Below are ionisation energy and electron affinity of 7 films with (100) faces. All values come from rVV10 calculations in VASP 6.6.1. Structural relaxation preceded these calculations and was done with PBE.

```
crystal           crystal structure                    film  ionisation energy (eV)  electron affinity (eV)
Ti3SO5(100)                       –  14 Å, S at the surface                    6.37                     6.3
LaCuSeO(100)                 P4/nmm                   6.1 Å                    3.47                     2.6
HfO2(100)                  P4_2/nmc                   5.4 Å                    4.93                     2.6
TiO2(100)                         –  14 Å, O at the surface                    7.74                     5.6
Al2GaInN4(100)                  I-4                  11.5 Å                    4.96                     4.6
In2SeS2(100)                     C2                  14.8 Å                    6.02                     5.6
Sc2GeTe2Se2(100)               Imm2                   8.6 Å                    4.74                     4.2
```

In most cases, the ionisation energy increases as the electron affinity does. The trend does not hold for Ti3SO5(100) and TiO2(100). With 6.3 eV against 5.6 eV, the electron affinity of Ti3SO5(100) is larger, while its ionisation energy, 6.37 eV against 7.74 eV, is lower.